### Computed minimum optical phonon frequency, static permittivity, mean nearest-neighbour distance and electronic permittivity of crystals of space group Cm

Calculations with PBEsol in the unnamed code yield the minimum optical phonon frequency, static permittivity, mean nearest-neighbour distance and electronic permittivity for 12 crystals of space group Cm. These values make up the table.

| crystal | min. optical phonon at Γ (cm⁻¹) | static relative permittivity | mean nearest-neighbour distance (Å) | electronic relative permittivity |
|---|---|---|---|---|
| Sc2AlGaN4 | 133.9 | 51 | 2.1046 | 8.689 |
| Sc2AlIn2N5 | 119.9 | 43 | 2.1714 | 8.587 |
| AlGa2BN4 | 143.3 | 16 | 1.7420 | 5.500 |
| ZrHfSi2O8 | 114.2 | 15 | 1.7773 | 3.846 |
| ScGa2B3N6 | 76.8 | 14 | 1.6644 | 6.296 |
| ZrHfGe2O8 | 101.5 | 13 | 1.8661 | 4.111 |
| Sc2Al3BN6 | 151.1 | 13 | 1.7731 | 6.086 |
| HfSnO4 | 82.6 | 11 | 1.9903 | 4.057 |
| Al5BP6 | 109.5 | 11 | 2.1990 | 9.091 |
| MgCd5S6 | 43.0 | 9 | 2.4902 | 5.864 |
| Li2MgSiSe3S | 72.4 | 7 | 2.3005 | 4.928 |
| CuAg2C3S3N3 | 39.7 | 6 | 1.5128 | 4.196 |

As a rule, a higher minimum optical phonon frequency goes with a higher static permittivity, though the rule need not hold for every pair. Compare Sc2Al3BN6 with Sc2AlIn2N5. The minimum optical phonon frequency is 151.1 cm⁻¹ for Sc2Al3BN6 and 119.9 cm⁻¹ for Sc2AlIn2N5. The static permittivity, however, is 13 for Sc2Al3BN6 and 43 for Sc2AlIn2N5, so it is lower for Sc2Al3BN6. The comparison of Al5BP6 and ScGa2B3N6 likewise runs against the tendency. Al5BP6 has a minimum optical phonon frequency of 109.5 cm⁻¹, which is higher than the 76.8 cm⁻¹ of ScGa2B3N6. Its static permittivity of 11 is nevertheless lower than the 14 of ScGa2B3N6.